# Maximum instantaneous d-shell moment, quasiparticle mass enhancement and maximum lasting d-shell moment for crystals that contain titanium

This table collects calculated maximum instantaneous d-shell moment, quasiparticle mass enhancement and maximum lasting d-shell moment for 8 crystals that contain titanium, obtained with PBEsol+DMFT as implemented in w2dynamics. Structural relaxation preceded the calculations and was done with r2SCAN+rVV10. DMFT describes the paramagnet at 600 K. No calculation is needed for the mean atomic mass, which is determined by the formula.

| crystal | structure | max. instantaneous moment of a d shell (μB) | mass enhancement | max. lasting moment of a d shell (μB) | mean atomic mass (u) |
|---|---|---|---|---|---|
| TiMoTe4 | P-6m2 | 1.803 | 1.114 | 0.10 | 109 |
| TiMoTe2S2 | P3m1 | 1.779 | 1.151 | 0.17 | 77 |
| TiMoSe2S2 | P3m1 | 1.755 | 1.093 | 0.06 | 61 |
| TiMoTe2S2 | P-6m2 | 1.753 | 1.123 | 0.21 | 77 |
| TiNbSe2S2 | P-3m1 | 1.706 | 1.086 | 0.16 | 60 |
| TiTe2 | P6_3mc | 1.538 | 1.158 | 0.11 | 101 |
| Ti2TeSe2S | P3m1 | 1.527 | 1.134 | 0.09 | 69 |
| TiPt2Te3Se3 | P3m1 | 1.522 | 1.201 | 0.23 | 118 |

There is a tendency for the mean atomic mass to be higher where the quasiparticle mass enhancement is larger. For TiMoTe2S2 (P3m1) and TiMoTe4, the tendency is reversed. Although TiMoTe2S2 (P3m1) has the larger quasiparticle mass enhancement (1.151 against 1.114), its mean atomic mass of 77 u is lower than that of TiMoTe4, 109 u. For quasiparticle mass enhancement, the extremes are TiPt2Te3Se3 with 1.201 and TiNbSe2S2 with 1.086.